For 10 crystals that contain phosphorus, the Young's modulus and Debye temperature were calculated with SevenNet-0. The program used was SevenNet. The table below shows the results.

```
crystal,structure,Young's modulus (GPa),elastic Debye temperature (K)
In4Sb2AsP,R3m,34,162.3
Ga5AsP4,I-4m2,76,311.8
Al2In3AsP4,Cm,76,307.3
CoNiAsP,P3m1,76,278.1
Mg3AsP,Cmme,77,400.5
Al8SbP7,Cm,87,419.8
Al4AsP3,P-43m,90,427.4
Al2PN,P3m1,93,482.1
TaNbAsP,Pm,164,334.1
Ta2Nb2WMoP6,Amm2,187,372.2
```

The Young's modulus and the Debye temperature tend to rise together: a higher Young's modulus usually goes with a higher Debye temperature. TaNbAsP and Al8SbP7 do not follow this tendency. TaNbAsP has the higher Young's modulus (164 GPa against 87 GPa), but its Debye temperature is lower (334.1 K against 419.8 K). Ta2Nb2WMoP6 and Al4AsP3 break the tendency too. The Young's modulus of Ta2Nb2WMoP6 is higher, at 187 GPa compared with 90 GPa for Al4AsP3, but its Debye temperature is lower, at 372.2 K compared with 427.4 K.